Below are 12 crystals of space group Pmm2 that contain zinc. Their density, volume per atom and lattice parameter b were computed at the vdW-DF-cx level with SIESTA.

```
crystal    density (g/cm³)  volume per atom (Å³)  b (Å)
Zn4TeSe2S             5.19                 23.14  4.048
Hf3Zn                12.64                 19.73  4.942
Ta3Zn                14.83                 17.02  4.757
Nb3Zn                 8.45                 16.90  4.783
TiZnCl2O2             3.56                 16.82  3.720
Ca3ZnO4               3.43                 15.11  4.704
Zn3Ni3Sn2             8.68                 14.58  5.612
ZnCd3O4               6.65                 14.56  4.712
Zn3In2Ni3             8.72                 14.33  5.547
V3Zn                  6.85                 13.23  4.455
Mg3ZnO4               3.66                 11.46  4.282
ZnCu3O4               6.19                 10.73  4.146
```

Compare any two crystals in the table. In most cases, the one with the larger lattice parameter b also has the higher density. An example against the trend is Ca3ZnO4 compared with Zn4TeSe2S. With 4.704 Å against 4.048 Å, Ca3ZnO4 has the larger lattice parameter b. Its density, however, is lower: 3.43 g/cm³ against 5.19 g/cm³. Next, compare Zn3Ni3Sn2 with Ta3Zn. This comparison also goes against the tendency. The lattice parameter b is 5.612 Å for Zn3Ni3Sn2 and 4.757 Å for Ta3Zn, so the lattice parameter b of Zn3Ni3Sn2 is larger. The density is 8.68 g/cm³ for Zn3Ni3Sn2 and 14.83 g/cm³ for Ta3Zn. Thus the density of Zn3Ni3Sn2 is lower than that of Ta3Zn.